Table of refractive index and static permittivity for crystals that contain sulfur

Calculations with PBE in VASP gave the refractive index and static permittivity of the 9 crystals that contain sulfur listed here. Unlike the other columns, the mean atomic mass was derived from the formula rather than calculated.

```
crystal     structure  long-wavelength refractive index  mean atomic mass (u)  static relative permittivity
Mg4Al6SO12      I-43m                              1.66                    21                             6
Na8S3O          Pm-3m                              1.88                    25                             9
CaS          P6_3/mmc                              1.99                    36                             8
Cs2Na2TeS        P4mm                              2.03                    79                            10
TaCu3SeS3         R3m                              2.49                    68                             6
Zn4SeS3           R3m                              2.50                    55                            10
HgS            P3_221                              2.52                   116                            11
KNbS3             R3m                              3.20                    46                            27
LiNbS2       P6_3/mmc                              3.47                    41                            15
```

The table showed a tendency for crystals of higher refractive index to have a higher static permittivity. The tendency did not hold for TaCu3SeS3 and Na8S3O. With a higher refractive index (2.49 against 1.88), TaCu3SeS3 nevertheless had the lower static permittivity of the two (6 against 9).